We calculate the density, mean nearest-neighbour distance and formation energy of 18 crystals that contain gallium with PBEsol in CP2K 2026.2, and the table below gives the results. The column of mean atomic masses needs no calculation, since the formula fixes it.

\begin{tabular}{lrrrrr}
\hline
crystal & structure & density (g/cm³) & mean atomic mass (u) & mean nearest-neighbour distance (Å) & formation energy (eV/atom) \\
\hline
GaInN2 & P-4m2 & 6.51 & 53.14 & 2.03 & -0.23 \\
Al3GaPN3 & Pm & 3.62 & 27.96 & 1.96 & -0.87 \\
SrGaSi & Pmna & 4.40 & 61.81 & 2.68 & -0.44 \\
Ga3As2P & Cc & 4.86 & 65.00 & 2.40 & -0.34 \\
ScAl2GaN4 & P4mm & 4.90 & 28.08 & 2.02 & -1.19 \\
GaIn2SbAs2 & Imm2 & 5.46 & 95.16 & 2.57 & -0.17 \\
ScGaCu2O4 & P-3m1 & 5.34 & 38.22 & 1.89 & -1.86 \\
AlGa2AsP2 & I-4m2 & 3.92 & 50.55 & 2.39 & -0.43 \\
Al2GaInAs3N & Amm2 & 4.75 & 59.66 & 2.26 & -0.19 \\
Sr3Ga & Fm-3m & 3.71 & 83.15 & 3.64 & 0.01 \\
AlGaAsN & P1 & 4.64 & 46.41 & 2.07 & -0.29 \\
LiGa2Ru & Heusler & 7.58 & 61.86 & 2.60 & -0.32 \\
GaIn6As6P & R3m & 5.32 & 88.51 & 2.60 & -0.18 \\
GaAlN2 & R3m & 4.67 & 31.18 & 1.91 & -1.05 \\
Sc2AlGaO6 & R3 & 4.56 & 28.26 & 1.95 & -3.03 \\
ScGaO3 & R32 & 5.03 & 32.54 & 2.00 & -2.71 \\
GaCo & CsCl type & 9.23 & 64.33 & 2.47 & -0.30 \\
LaGa6 & Pm-3m & 4.67 & 79.61 & 2.55 & 0.30 \\
\hline
\end{tabular}

- The mean nearest-neighbour distance ranges from 1.89 Å for ScGaCu2O4 to 3.64 Å for Sr3Ga.
- Crystals with a higher mean atomic mass mostly have a larger mean nearest-neighbour distance as well.
- The tendency does not hold for ScGaCu2O4 and ScAl2GaN4. Although ScGaCu2O4 has the higher mean atomic mass of the two, 38.22 u against 28.08 u, its mean nearest-neighbour distance of 1.89 Å is smaller than the 2.02 Å of ScAl2GaN4.